For 9 crystals that contain nickel, the table lists volume per atom and density as calculated at the MEAM level in LAMMPS. Note on the table: the mean atomic mass is taken from the formula and is not a calculated quantity.

| crystal | volume per atom (Å³) | density (g/cm³) | mean atomic mass (u) |
|---|---|---|---|
| NiPt3 (Cu3Au type) | 14.1 | 18.987 | 161.0 |
| Ni3Pt (Pmmm) | 12.0 | 12.885 | 92.8 |
| Ni3Pt (R-3m) | 12.2 | 12.608 | 92.8 |
| Ni4W (I4/m) | 11.7 | 11.928 | 83.7 |
| CrNi3 (Fm-3m) | 11.1 | 8.528 | 57.0 |
| FeNi (Pmmn) | 11.5 | 8.272 | 57.3 |
| MnFe3CoNi3 (Amm2) | 11.6 | 8.183 | 57.2 |
| Fe3Ni (R-3m) | 11.6 | 8.073 | 56.6 |
| AlNi5 (C2/m) | 11.3 | 7.871 | 53.4 |

- Of all entries, NiPt3 shows the largest volume per atom (14.1 Å³) and CrNi3 the smallest (11.1 Å³).
- On the whole, the mean atomic mass rises with the volume per atom, though not for every pair.
- The tendency does not hold for Fe3Ni and FeNi. Although Fe3Ni has the larger volume per atom, 11.6 Å³ compared with 11.5 Å³, its mean atomic mass of 56.6 u is lower than the 57.3 u of FeNi.
- Among the 3 entries that contain platinum, the volume per atom averages 12.8 Å³. The remaining crystals average 11.5 Å³.